Calculations with PET-OMAD-S in UPET give the surface energy and mean nearest-neighbour distance shown here. The set holds 15 films with (010) faces.

| crystal | crystal structure | film | surface energy (J/m²) | mean nearest-neighbour distance (Å) |
|---|---|---|---|---|
| InSn(010) | C2/m | 8.4 Å | 0.481 | 3.154 |
| Ba3Al2Si2(010) | Immm | 12.8 Å | 0.635 | 2.889 |
| ZrNi(010) | Cmcm | 19.7 Å | 1.438 | 2.603 |
| TiNbGe2(010) | Cmmm | 9.4 Å | 1.128 | 2.595 |
| W3Si4Ge2(010) | Fmm2 | 6.9 Å | 1.918 | 2.561 |
| TiSi2(010) | Fddd | 8.1 Å | 2.198 | 2.498 |
| TaNb2P3(010) | Cc | 21.1 Å | 2.495 | 2.490 |
| ZnCd2Se2S(010) | Cm | 6.3 Å | 0.402 | 2.401 |
| Zr4HfN5(010) | Immm | 6.8 Å | 1.421 | 2.216 |
| CuAgS(010) | Pnma | 4.0 Å | 0.370 | 2.216 |
| HfTa2Nb2C5(010) | Imm2 | 4.5 Å | 1.758 | 2.122 |
| Ti2NbW3C6(010) | C2/m | 13.8 Å | 2.999 | 2.121 |
| HfTi2N3(010) | Immm | 6.5 Å | 1.386 | 2.097 |
| Ta5NbC3N3(010) | Amm2 | 9.1 Å | 3.407 | 2.048 |
| TaNbO5(010) | P2_1/m | 3.8 Å | 0.610 | 1.855 |

No clear link between surface energy and mean nearest-neighbour distance appears here. The highest surface energy belongs to Ta5NbC3N3(010) (3.407 J/m²). The lowest surface energy belongs to CuAgS(010) (0.370 J/m²). Group the crystals by whether they contain carbon. There are 3 that do, with a mean surface energy of 2.721 J/m². The others have a mean of 1.207 J/m².